Table: formation energy, mean nearest-neighbour distance, maximum zone-centre phonon frequency without LO shift and minimum optical phonon frequency for crystals of two elements

This page gives calculated formation energy, mean nearest-neighbour distance, maximum zone-centre phonon frequency without LO shift and minimum optical phonon frequency for 9 crystals of two elements. The calculations were done in SevenNet 0.13.0 at the SevenNet-0 level.

| crystal | structure | formation energy (eV/atom) | mean nearest-neighbour distance (Å) | max. phonon at Γ, no LO shift (cm⁻¹) | min. optical phonon at Γ (cm⁻¹) |
|---|---|---|---|---|---|
| Si15C | Amm2 | 0.103 | 2.2532 | 573.74 | 123.66 |
| SrPb3 | Cu3Au type | −0.355 | 3.5642 | 81.61 | 17.64 |
| AgPd | WC type | −0.042 | 2.8602 | 185.44 | 63.61 |
| Fe2Ni | antifluorite | 0.484 | 2.3493 | 241.56 | 185.11 |
| Nb2W | Fmmm | −0.102 | 2.7768 | 202.86 | 76.33 |
| Al9Ru2 | P2_1/c | −0.440 | 2.5217 | 319.78 | 30.23 |
| Co4Ni | Immm | 0.005 | 2.4587 | 246.67 | 104.09 |
| Ta2S5 | Pmm2 | −0.695 | 2.3386 | 433.45 | −79.84 |
| TaSi2 | I4/mmm | −0.333 | 2.7059 | 279.05 | 185.94 |

- On the whole, the mean nearest-neighbour distance and the maximum zone-centre phonon frequency without LO shift move in opposite directions: a larger mean nearest-neighbour distance tends to come with a lower maximum zone-centre phonon frequency without LO shift.
- Al9Ru2 and Fe2Ni do not follow this. The mean nearest-neighbour distance of Al9Ru2 is larger (2.5217 Å versus 2.3493 Å), but its maximum zone-centre phonon frequency without LO shift of 319.78 cm⁻¹ is higher than the 241.56 cm⁻¹ of Fe2Ni.
- SrPb3 comes out with the largest mean nearest-neighbour distance, at 3.5642 Å, while Si15C has the smallest mean nearest-neighbour distance, at 2.2532 Å.

If you see a negative frequency in the phonon table, that is an imaginary mode, and it means the structure is not stable in the form given here.